The table gives formation energy, density of states near the Fermi level and mean nearest-neighbour distance for 9 crystals that contain silicon, calculated with OFR2 in VASP 6.6.1. The mean atomic mass comes from the formula, not from the calculations.

```
crystal               mean atomic mass (u)  formation energy (eV/atom)  DOS within 0.2 eV of the Fermi level (states/eV per atom)  mean nearest-neighbour distance (Å)
CoNiPtSi6 (P3m1)                     53.47                      -0.423                                                        0.2                                2.309
CoNiPdSi6 (P3m1)                     43.62                      -0.347                                                        0.2                                2.308
BaAuSi2Ge (I4mm)                     92.62                      -0.418                                                        0.2                                2.707
CoNiIrSi6 (P3m1)                     53.15                      -0.444                                                        0.2                                2.313
TaWSi2Ge2 (Amm2)                     94.37                      -0.164                                                        0.3                                2.669
CoNiRuSi6 (P3m1)                     43.02                      -0.378                                                        0.3                                2.313
HfMoSi (Ima2)                       100.84                      -0.538                                                        0.6                                2.596
Fe2Ni2Ir5Si (P4/mmm)                121.83                      -0.015                                                        1.1                                2.519
Fe2Co5Ni2Si (P4/mmm)                 55.18                       0.089                                                        1.8                                2.379
```

The mean nearest-neighbour distance ranges from 2.308 Å for CoNiPdSi6 to 2.707 Å for BaAuSi2Ge. The tendency is for the mean atomic mass to be higher in crystals whose mean nearest-neighbour distance is larger. One exception: BaAuSi2Ge has a larger mean nearest-neighbour distance than Fe2Ni2Ir5Si, 2.707 Å against 2.519 Å, but a lower mean atomic mass, 92.62 u against 121.83 u.